### Computed volume per atom and shortest interatomic distance of crystals that contain barium

10 crystals that contain barium, each with its volume per atom and shortest interatomic distance. The numbers come from my PBEsol calculations in the unnamed code.

| crystal | volume per atom (Å³) | shortest distance (Å) |
|---|---|---|
| BaSnO3 (cubic perovskite) | 14.0 | 2.06 |
| BaBiO3 (C2/m) | 16.4 | 2.13 |
| BaO (rock salt) | 20.7 | 2.75 |
| BaMoO3 (cubic perovskite) | 12.9 | 2.00 |
| BaFeO3 (cubic perovskite) | 11.7 | 1.94 |
| BaCd2P2 (P-3m1) | 24.7 | 2.64 |
| BaO (CsCl type) | 17.6 | 2.84 |
| BaAg2GeS4 (I-42m) | 22.8 | 2.22 |
| Ba2TaBiO6 (R-3) | 15.5 | 1.99 |
| BaTiO3 (cubic perovskite) | 12.5 | 1.99 |

Where the volume per atom is larger, the shortest interatomic distance is mostly larger as well. One exception: BaCd2P2 has a larger volume per atom than BaO (CsCl type), 24.7 Å³ against 17.6 Å³, but its shortest interatomic distance is smaller, 2.64 Å against 2.84 Å. BaCd2P2 has the largest volume per atom in the table, 24.7 Å³. BaFeO3 has the smallest, 11.7 Å³.